Crystals that contain tellurium: static permittivity, volume per atom, refractive index and band gap

Calculated values of static permittivity, volume per atom, refractive index and band gap are given below for 7 crystals that contain tellurium. All calculations used r2SCAN and were run in the unnamed code.

| crystal | structure | static relative permittivity | volume per atom (Å³) | long-wavelength refractive index | band gap (eV) |
|---|---|---|---|---|---|
| ZnTe | wurtzite | 10 | 28.59 | 2.765 | 1.83 |
| ZnBeTeSe | Pmm2 | 9 | 22.64 | 2.592 | 1.93 |
| ZnBeTe2 | P-4m2 | 9 | 25.53 | 2.710 | 2.07 |
| ZnBe3Te4 | P-43m | 9 | 24.08 | 2.668 | 2.26 |
| Zn3BeTe4 | P-43m | 10 | 27.01 | 2.754 | 2.29 |
| BeTe | zinc blende | 8 | 22.63 | 2.623 | 2.38 |
| MgTe | zinc blende | 7 | 33.78 | 2.226 | 3.11 |

The volume per atom ranges from 22.63 Å³ for BeTe to 33.78 Å³ for MgTe. The volume per atom and the refractive index do not appear to be related in any consistent way here.